Shear modulus and elastic constant C33 of crystals of space group P4/mmm

The 17 crystals of space group P4/mmm in this table are compared by shear modulus and elastic constant C33. The calculations used PET-OMat-S and were run in UPET.

\begin{tabular}{lrr}
\hline
crystal & shear modulus (GPa) & C33 (GPa) \\
\hline
GaSnTe2 & 17.42 & 76.5 \\
Ca2SnPCl3 & 18.34 & 91.2 \\
SrCaLi2H6 & 48.85 & 110.9 \\
VZn2Au & 40.02 & 148.1 \\
Al4CoNi2Ag & 51.91 & 152.9 \\
Ba2VPO6 & 79.26 & 159.4 \\
Al3Ni4Cu & 43.58 & 163.8 \\
ZnPd & 51.28 & 167.5 \\
NbAlCu2 & 64.26 & 183.5 \\
Mn4FeNi5 & 48.09 & 189.2 \\
Ba2VSbO6 & 91.01 & 217.2 \\
SrFe2SnO6 & 68.82 & 225.9 \\
SrGaNO2 & 37.07 & 240.3 \\
MnFe2Pt9 & 78.55 & 267.6 \\
Sc3GaN4 & 135.07 & 335.2 \\
Ta2VMoSi8 & 126.61 & 382.4 \\
ReTcO6 & 119.56 & 569.1 \\
\hline
\end{tabular}

Sc3GaN4 has the highest shear modulus in the table (135.07 GPa). The lowest shear modulus is found for GaSnTe2 (17.42 GPa). With some exceptions, the crystals with higher elastic constants C33 are also those with higher shear moduli.

SrGaNO2 and Ba2VPO6 run against this tendency. Although the elastic constant C33 of SrGaNO2 is higher, 240.3 GPa as against 159.4 GPa, its shear modulus (37.07 GPa) is lower than that of Ba2VPO6 (79.26 GPa). The mean shear modulus is 34.86 GPa for the 3 crystals that contain tin and 72.51 GPa for all others.